**Calculated Debye temperature and volume per atom of crystals of space group P-62m**

Below are the Debye temperature and volume per atom of 20 crystals of space group P-62m. All values come from calculations with PET-OMat-S in UPET.

| crystal | elastic Debye temperature (K) | volume per atom (Å³) |
|---|---|---|
| CoWGe | 378 | 13.518 |
| ThCoSn | 256 | 21.247 |
| Ti3Nb3SiGe2 | 464 | 16.403 |
| CrGaP | 375 | 13.219 |
| LaCdIr | 195 | 23.417 |
| Zr6TeSe5 | 388 | 20.673 |
| TiNbSi | 517 | 16.000 |
| Y3TiO6 | 361 | 17.265 |
| YGaPt | 230 | 19.872 |
| PdIrSi | 274 | 14.451 |
| Co3W3SiGe2 | 413 | 13.233 |
| NiRu2 | 459 | 12.885 |
| Lu3Sc5Se | 249 | 24.824 |
| Hf6Ga2Re | 216 | 20.082 |
| TiCrSb | 269 | 17.614 |
| TaNb5N6 | 653 | 10.900 |
| Lu3Sc5S | 251 | 24.075 |
| Pd6Si2Ge | 269 | 14.783 |
| Ta6NiGe2 | 312 | 16.716 |
| Sc3Al3Ga2Ir | 435 | 17.832 |

The highest Debye temperature belongs to TaNb5N6, at 653 K. The lowest Debye temperature belongs to LaCdIr, at 195 K. The Debye temperature mostly runs against the volume per atom: crystals with a larger volume per atom generally show a lower Debye temperature. Not every pair follows the tendency. Sc3Al3Ga2Ir has the larger volume per atom (17.832 Å³, compared with 14.451 Å³ for PdIrSi), yet its Debye temperature is higher (435 K, compared with 274 K). A mean Debye temperature of 545 K is found for the 3 crystals that contain niobium, against 314 K for the remaining ones.